The following values of shear modulus, lattice parameter a, elastic constant C13 and elastic constant C12 were calculated for 9 crystals of space group P4mm with MEAM, using LAMMPS 22 Jul 2025.

```
crystal     shear modulus (GPa)  a (Å)  C13 (GPa)  C12 (GPa)
Ti5Co11                   68.18  3.697     161.83     144.30
MnFe2Co                   64.42  2.884     152.29     167.54
MnFeCo3Ni3                79.20  3.539     150.35     151.23
CrFeNi2                   58.78  2.519     149.66      84.80
FeCoNi2                   74.17  2.469     147.31      82.88
Fe4CoNi3                  58.98  2.491     146.05      84.26
Mn3Co3Ni4                 70.73  2.528     144.43      97.16
Fe3Co3Ni4                 77.71  2.481     137.01      90.65
MnFeNi2                   59.62  2.522     136.85      81.26
```

As a rule, though with exceptions, the crystals with a higher elastic constant C12 also have a larger lattice parameter a. Fe3Co3Ni4 and MnFeNi2 run against this tendency: Fe3Co3Ni4 has the higher elastic constant C12 (90.65 GPa against 81.26 GPa), yet its lattice parameter a is smaller (2.481 Å against 2.522 Å). At 3.697 Å, the lattice parameter a of Ti5Co11 is the largest in the set. That of FeCoNi2, 2.469 Å, is the smallest.